For 8 crystals of space group P2_1/m, band gap and density were calculated with PBEsol, using the unnamed plane-wave code. The results are collected below. Mean atomic masses are taken from the formulas, not from the calculations. As is usual for PBEsol, the calculated band gaps are likely smaller than measured ones.

| crystal | band gap (eV) | density (g/cm³) | mean atomic mass (u) |
|---|---|---|---|
| ZrSe3 | 0.0 | 5.8 | 82.0 |
| ZrO3 | 3.5 | 4.8 | 34.8 |
| RbGeBr3 | 2.9 | 3.9 | 79.6 |
| HfO3 | 3.4 | 7.9 | 56.6 |
| Ti2O3 | 0.0 | 4.5 | 28.7 |
| TiNi | 0.0 | 6.7 | 53.3 |
| K | 0.0 | 0.9 | 39.1 |
| Sn3O4 | 1.0 | 5.6 | 60.0 |

Density and band gap do not appear to be linked in any clear way here.